Crystals of two elements: formation energy and volume per atom

We ran SevenNet-0 calculations in SevenNet for 12 crystals of two elements and report their formation energy and volume per atom in the following table. The mean atomic mass is not a result of the calculations. It follows directly from the formula.

```
crystal           formation energy (eV/atom)  mean atomic mass (u)  volume per atom (Å³)
NbSi2 (P6_422)                         -0.56                  49.7                 14.79
MoN (WC type)                          -0.42                  55.0                 10.26
MnFe (P4/mmm)                           0.03                  55.4                 10.51
FeCo (CsCl type)                       -0.07                  57.4                 11.53
Mo3B2 (P4/mbm)                         -0.48                  61.9                 11.56
Co2Rh (P-3m1)                           0.05                  73.6                 12.10
Nb7Co6 (R-3m)                          -0.16                  77.2                 14.52
Sr3As4 (Fdd2)                          -0.95                  80.4                 29.47
NaSn2 (I4/mmm)                         -0.15                  86.8                 27.91
AuS (wurtzite)                          0.07                 114.5                 23.03
Cs2Se (Pnma)                           -1.07                 114.9                 46.62
Ag3W (Fm-3m)                            0.82                 126.9                 17.28
```

As a rule, the mean atomic mass tends to be higher where the volume per atom is larger. An example that does not fit is NbSi2, whose volume per atom (14.79 Å³) is larger than that of FeCo (11.53 Å³), although its mean atomic mass (49.7 u) is lower than that of FeCo (57.4 u). The tendency also fails for Sr3As4 and Ag3W. Although the volume per atom of Sr3As4 (29.47 Å³) is larger than that of Ag3W (17.28 Å³), the mean atomic mass of Sr3As4 (80.4 u) is lower than that of Ag3W (126.9 u). At the top of the range in volume per atom sits Cs2Se with 46.62 Å³, and at the bottom MoN with 10.26 Å³.